# Computed minimum direct gap, ionisation energy and electron affinity across films with (11-20) faces that contain germanium

The table below lists the minimum direct gap, ionisation energy and electron affinity of 6 films with (11-20) faces that contain germanium, calculated with HSEsol in VASP. Structures used here had been relaxed beforehand with PBE.

```
crystal            crystal structure             film  minimum direct gap (eV)  ionisation energy (eV)  electron affinity (eV)
GeTe(11-20)                      R3m            8.5 Å                     1.27                     5.1                    4.10
Ge2SnTeSe2(11-20)               P3m1            8.3 Å                     1.28                     5.3                    4.07
GeSn2Te2Se(11-20)               P3m1            4.3 Å                     1.49                     5.2                    3.84
SiGe(11-20)                    P-3m1  7.9 Å, H-capped                     2.37                     5.2                    3.15
Si5Ge(11-20)                    P3m1  3.9 Å, H-capped                     2.79                     5.6                    2.77
Si2Ge(11-20)                    P3m1  3.9 Å, H-capped                     2.82                     5.6                    2.74
```

Ordering the table by minimum direct gap gives precisely the opposite sequence to ordering by electron affinity.